# Electron affinity and ionisation energy of films with (11-20) faces

SCAN calculations in VASP 6.6.1 gave the electron affinity and ionisation energy listed here for 15 films with (11-20) faces. Each structure was first relaxed with r2SCAN.

| crystal | crystal structure | film | electron affinity (eV) | ionisation energy (eV) |
|---|---|---|---|---|
| HgSe(11-20) | wurtzite | 8.9 Å | 4.65 | 5.62 |
| CdHgS2(11-20) | R3m | 8.3 Å | 4.64 | 6.04 |
| Cd2HgS3(11-20) | P3m1 | 8.3 Å | 4.52 | 6.10 |
| ZnHgTeSe(11-20) | P3m1 | 8.6 Å | 4.37 | 5.64 |
| Cd2HgTeS2(11-20) | P3m1 | 6.4 Å | 4.29 | 5.77 |
| CdTe(11-20) | wurtzite | 11.5 Å | 3.83 | 5.57 |
| CdPb4Te4S(11-20) | R3m | 4.4 Å | 3.66 | 5.03 |
| K2PtSi2(11-20) | P-3m1 | 11.5 Å | 3.46 | 3.50 |
| Ge(11-20) | P6_3/mmc | 10.0 Å, H-capped | 3.33 | 4.57 |
| Al2O3(11-20) | R3m | 9.0 Å | 2.94 | 6.98 |
| NaBeAs(11-20) | P6_3/mmc | 3.8 Å | 2.31 | 4.33 |
| KYS2(11-20) | R-3m | 4.1 Å | 2.05 | 5.58 |
| Cs2O(11-20) | R-3m | 6.2 Å | 1.26 | 2.33 |
| LaLuO3(11-20) | P3m1 | 5.6 Å | 1.23 | 4.17 |
| NaLaO2(11-20) | R-3m | 7.2 Å | 0.97 | 3.86 |

Broadly, electron affinity and ionisation energy rise together, so a larger electron affinity usually means a higher ionisation energy. Compare HgSe(11-20) and Al2O3(11-20): the electron affinity is 4.65 eV against 2.94 eV, so larger for HgSe(11-20), but the ionisation energy of HgSe(11-20), 5.62 eV, is lower than the 6.98 eV of Al2O3(11-20). The largest electron affinity belongs to HgSe(11-20) (4.65 eV), the smallest to NaLaO2(11-20) (0.97 eV). Averaged over the 4 crystals that contain oxygen, the electron affinity is 1.60 eV, against 3.74 eV for the remainder.